Calculated Poisson's ratio, Debye temperature and volume per atom for crystals that contain oxygen

The table summarizes the Poisson's ratio, Debye temperature and volume per atom computed for 8 crystals that contain oxygen, using the SevenNet-0 method as implemented in SevenNet. The values of the mean atomic mass are derived from the composition alone and are not results of the calculations.

<table>
<tr><th>crystal</th><th>structure</th><th>Poisson's ratio</th><th>elastic Debye temperature (K)</th><th>volume per atom (Å³)</th><th>mean atomic mass (u)</th></tr>
<tr><td>CaNb2O6</td><td>Fm-3m</td><td>0.290</td><td>641</td><td>14.1</td><td>35.8</td></tr>
<tr><td>BaSrZr2O6</td><td>Fm-3m</td><td>0.263</td><td>532</td><td>15.1</td><td>50.3</td></tr>
<tr><td>Mg2ZrSiO6</td><td>R3</td><td>0.266</td><td>658</td><td>10.4</td><td>26.4</td></tr>
<tr><td>Li3AlGa2SO5</td><td>P1</td><td>0.331</td><td>491</td><td>10.1</td><td>24.9</td></tr>
<tr><td>AlInCu2O4</td><td>R-3m</td><td>0.376</td><td>375</td><td>12.2</td><td>41.6</td></tr>
<tr><td>Sc2Zn2O5</td><td>P6_3/mmc</td><td>0.347</td><td>477</td><td>12.7</td><td>33.4</td></tr>
<tr><td>NbAlO4</td><td>Imm2</td><td>0.388</td><td>409</td><td>17.2</td><td>30.6</td></tr>
<tr><td>Li3SbO4</td><td>I4/mmm</td><td>0.155</td><td>606</td><td>9.6</td><td>25.8</td></tr>
</table>

With 0.388, the Poisson's ratio of NbAlO4 is the highest in the set. The lowest Poisson's ratio, 0.155, is calculated for Li3SbO4. As a general tendency, crystals whose Debye temperature is higher have a lower Poisson's ratio. An exception is provided by CaNb2O6 and BaSrZr2O6: CaNb2O6 has the higher Debye temperature (641 K against 532 K), yet its Poisson's ratio is higher (0.290 against 0.263).